Using GPAW with r2SCAN, we calculated the lattice parameter c and elastic constant C11 of 14 crystals of space group I-4. The results are tabulated here.

| crystal | c (Å) | C11 (GPa) |
|---|---|---|
| GaAuHg2Te4 | 12.72 | 59.64 |
| Li2ZnSiS4 | 10.03 | 71.65 |
| In2CdTe4 | 12.54 | 36.80 |
| Be2SiGeAs4 | 10.76 | 140.71 |
| In2CdSe4 | 11.64 | 41.31 |
| GaAgHg2Te4 | 12.83 | 55.72 |
| In4SeC2S | 10.75 | 120.08 |
| ZnAg2SiS4 | 10.20 | 91.51 |
| Al4SeC2S | 9.75 | 180.77 |
| ZnBeGeSnP4 | 10.93 | 131.88 |
| LiGaHg2Te4 | 12.83 | 46.59 |
| GaCuHg2Te4 | 12.43 | 63.35 |
| In2CdS4 | 11.16 | 42.73 |
| AlCdCuHgSe4 | 11.56 | 78.08 |

Where the lattice parameter c is larger, the elastic constant C11 is usually lower. This does not hold for ZnBeGeSnP4 and Li2ZnSiS4: ZnBeGeSnP4 has the larger lattice parameter c (10.93 Å against 10.03 Å), but its elastic constant C11 is higher (131.88 GPa against 71.65 GPa). A further exception is GaAuHg2Te4: its lattice parameter c of 12.72 Å is larger than the 11.64 Å of In2CdSe4, yet its elastic constant C11 of 59.64 GPa is higher than that of In2CdSe4 (41.31 GPa). Elastic constants C11 range from 36.80 GPa for In2CdTe4 to 180.77 GPa for Al4SeC2S. Elastic constant C11 is not monotonic along GaCuHg2Te4 63.35 GPa, GaAgHg2Te4 55.72 GPa, GaAuHg2Te4 59.64 GPa, where a single element moves down its group. Crystals that contain tellurium (5 in total) have a mean elastic constant C11 of 52.42 GPa, against 99.86 GPa for the others.